Films that contain antimony: density of states near the Fermi level and work function

This table gives calculated values of the density of states near the Fermi level and work function for 12 films that contain antimony, obtained with r2SCAN in VASP 6.6.1. Before these calculations, the structures had been relaxed with a different method, PBE.

```
crystal         crystal structure                   film  DOS within 0.2 eV of the Fermi level (states/eV per atom)  work function (eV)
PdSbS(001)                  P2_13                  9.4 Å                                                        0.4               4.906
NiSb(10-10)             NiAs type                  6.9 Å                                                        0.9               4.785
PdSbTe(001)                 P2_13                 13.3 Å                                                        0.4               4.702
NiSb2(010)                   Pnnm                  9.6 Å                                                        0.5               4.684
AuSb2(001)                   Pa-3                  6.8 Å                                                        0.6               4.673
GaAlSb2(010)                   Cm                  8.4 Å                                                        0.4               4.647
Cu2Sb(100)                 P4/nmm                 10.1 Å                                                        0.3               4.645
GaSb(100)                   I-4m2                  8.3 Å                                                        0.4               4.580
In2Ni3Sb2(001)               C2/m                 10.3 Å                                                        0.6               4.555
YSb(001)                        –  9 Å, Y at the surface                                                        0.1               3.821
LuZrSb(100)                I4/mmm                  4.3 Å                                                        1.4               3.762
BaPtSb(11-20)               P-6m2                  9.2 Å                                                        0.8               3.516
```

The density of states near the Fermi level ranges from 0.1 states/eV per atom for YSb(001) to 1.4 states/eV per atom for LuZrSb(100). The table shows no clear relation between work function and density of states near the Fermi level.